### Crystals of space group I-43d: lattice parameter a and density

The entries in the table are the lattice parameter a and density of 9 crystals of space group I-43d, computed with PBEsol in the unnamed code.

```
crystal     a (Å)  density (g/cm³)
Si3N4      6.4546             3.46
Zr3N4      7.5831             5.02
Ge3N4      6.8124             5.75
Sn3N4      7.4280             6.68
La3Pd3As4  9.5148             7.99
Zr3Ni3Sb4  9.0141             8.50
La3Au3As4  9.7121             9.48
La3Pt3As4  9.5561             9.91
Pa3Sb4     9.0242            10.67
```

The density ranges from 3.46 g/cm³ for Si3N4 to 10.67 g/cm³ for Pa3Sb4. On the whole, the lattice parameter a is larger where the density is higher. An exception is found in Pa3Sb4 and La3Au3As4, where the crystal with the higher density, Pa3Sb4 (10.67 g/cm³ against 9.48 g/cm³), has the smaller lattice parameter a, 9.0242 Å against 9.7121 Å. The series Si3N4 3.46 g/cm³, Ge3N4 5.75 g/cm³, Sn3N4 6.68 g/cm³ replaces a single element by the next one down its group, and each step raises the density.